The table below lists the maximum gap near the Fermi level and maximum atomic spin moment of 8 point defects in crystals that contain indium, all of which were calculated with PBEsol in ABINIT.

```
crystal,crystal structure,defect,max. gap near the Fermi level (eV),max. spin moment of an atom (μB)
GaInO3,Cm,"In vacancy (4-fold site), cell of 29 atoms",1.1,0.608
GaInCdO4,R3m,"In vacancy, cell of 27 atoms",0.9,0.375
Al3InO6,R3,8.33% N,2.3,0.642
Al5InN6,Cm,"Al vacancy (site 2 of 5), cell of 23 atoms",1.4,0.326
Ga2In2GeO8,Cm,"Hg-doped, cell of 26 atoms",0.6,0.241
InGaZnO4,R3m,"Cd-doped, cell of 28 atoms",0.9,0.179
Al2GaInO6,Cm,"Al vacancy (6-fold site), cell of 29 atoms",2.5,0.631
MgGa3InCdO8,R3m,"Ga vacancy, cell of 27 atoms",1.4,0.513
```

Crystals with a larger maximum atomic spin moment tend to have a larger maximum gap near the Fermi level as well, although this is a general tendency and not a strict rule. The In vacancy in GaInO3 does not follow this trend, however: its maximum atomic spin moment is larger than that of the Al vacancy in Al5InN6 (0.608 μB against 0.326 μB), yet its maximum gap near the Fermi level, 1.1 eV, is smaller than the 1.4 eV of the Al vacancy in Al5InN6. The maximum atomic spin moment ranges from 0.179 μB for Cd-doped InGaZnO4, which has the smallest maximum atomic spin moment, up to 0.642 μB for Al3InO6 with 8.33% N, which has the largest maximum atomic spin moment.